## Calculated substitution energy and distance to the site's neighbours of arsenic-doped crystals

Below are the substitution energy and distance to the site's neighbours of 8 arsenic-doped crystals. They come from PBE+D3(BJ) calculations in CP2K.

| crystal | crystal structure | defect | substitution energy (eV) | mean distance to neighbours (Å) |
|---|---|---|---|---|
| K3BiO3 | P2_13 | As-doped, cell of 28 atoms | -1.2 | 1.821 |
| Bi5Sb3 | R3m | As-doped, cell of 32 atoms | 0.1 | 2.850 |
| Te | P3_121 | As-doped, cell of 27 atoms | 0.2 | 2.755 |
| SiGeSn | P3m1 | As-doped, cell of 24 atoms | 0.2 | 2.640 |
| Ge | P6_3/mmc | As-doped, cell of 36 atoms | 0.5 | 2.521 |
| SiGe | P3m1 | As-doped, cell of 36 atoms | 0.6 | 2.437 |
| BiSb3Te5S | R3m | As-doped, cell of 40 atoms | 0.7 | 2.794 |
| SnGeSiC | R3m | As-doped, cell of 28 atoms | 1.6 | 2.203 |

The substitution energy is highest for As-doped SnGeSiC, at 1.6 eV, and lowest for As-doped K3BiO3, at -1.2 eV. We find no clear link between distance to the site's neighbours and substitution energy in these crystals. For the 4 crystals that contain germanium, the substitution energy averages 0.7 eV. The remaining crystals average 0.0 eV. Only neutral defects are considered. The pure elements serve as the reservoirs for exchanged atoms.